# Volume per atom and band gap in a set of crystals of space group Cm that contain nitrogen

The table lists 6 crystals of space group Cm that contain nitrogen with their volume per atom and band gap. All values were calculated with vdW-DF-C09 in SIESTA.

```
crystal,volume per atom (Å³),band gap (eV)
TiWN,11.97,0.0
HfWN,13.39,0.0
ZrWN,13.64,0.0
Al3Ga3P2N4,13.75,0.0
AlGaIn3N5,13.78,0.4
YAl3P2N2,16.48,0.7
```

On the whole, a crystal with a larger band gap also has a larger volume per atom. This is a tendency, not a law. Down one group the volume per atom follows no single direction: TiWN 11.97 Å³, ZrWN 13.64 Å³, HfWN 13.39 Å³. For the 3 crystals that contain tungsten, the volume per atom averages 13.00 Å³. For all the others it averages 14.67 Å³.